The band gaps in the following table are calculated values. They were obtained with PBE0 in VASP for 9 crystals of three elements. For the structure relaxation, r2SCAN+rVV10 was used, which is not the method behind the values shown here. The column with the mean atomic mass was not calculated in the simulations but taken from the formula of each crystal.

```
crystal  structure  band gap (eV)  mean atomic mass (u)
CrSiSe3        R-3          2.262                 63.40
SnPb5O8        P-1          4.204                 91.62
CrSiS3         R-3          2.753                 35.25
MgSn3O4       P4mm          2.229                 55.55
WMo3Te8       Imm2          1.890                124.37
GePb5O8        P-1          4.024                 88.33
W3MoTe8       Imm2          1.899                139.02
AlBN2         Pmm2          4.715                 16.45
CrSiTe3        R-3          1.507                 92.58
```

As a tendency, a crystal with a higher mean atomic mass has a smaller band gap. One exception is SnPb5O8, whose mean atomic mass of 91.62 u is higher than the 55.55 u of MgSn3O4, whilst its band gap, 4.204 eV, is larger than 2.229 eV. With 4.715 eV, the band gap of AlBN2 is the largest in this table. The band gap of CrSiTe3, 1.507 eV, is the smallest. Look at the series CrSiS3 2.753 eV, CrSiSe3 2.262 eV, CrSiTe3 1.507 eV. One element goes down its group from left to right, and the band gap decreases every time.